The table below gives the mean nearest-neighbour distance and surface energy for 11 films that contain phosphorus. All numbers come from PET-OMat-S calculations run in UPET 0.3.1.

| crystal | crystal structure | film | mean nearest-neighbour distance (Å) | surface energy (J/m²) |
|---|---|---|---|---|
| Sc2BiP(11-20) | P6_3/mmc | 7.6 Å | 2.659 | 1.021 |
| NaSnP(11-20) | P6_3mc | 7.9 Å | 2.658 | 0.494 |
| CsFeMoP2(100) | I-4m2 | 5.9 Å | 2.585 | 0.960 |
| Ta2NbP3(10-10) | P-62m | 19.7 Å | 2.525 | 2.353 |
| Al2InAsP2(11-20) | P3m1 | 6.0 Å | 2.415 | 0.662 |
| AlInP2(11-20) | R3m | 8.1 Å | 2.404 | 0.669 |
| Ir2P(111) | antifluorite | 12.9 Å | 2.400 | 1.916 |
| Al2Ga2AsP3(010) | Cm | 7.9 Å | 2.367 | 0.761 |
| CaCoNiP2(100) | I-4m2 | 5.7 Å | 2.336 | 1.137 |
| Al2AsP(110) | Pmn2_1 | 3.4 Å | 2.336 | 0.563 |
| AlIn2P2N(11-20) | P3m1 | 7.7 Å | 2.249 | 0.624 |

Knowing the mean nearest-neighbour distance of a crystal in this table does not help much to guess its surface energy. Of the crystals in the table, 5 contain aluminium. Their mean surface energy is 0.656 J/m². The mean surface energy of all others is 1.313 J/m².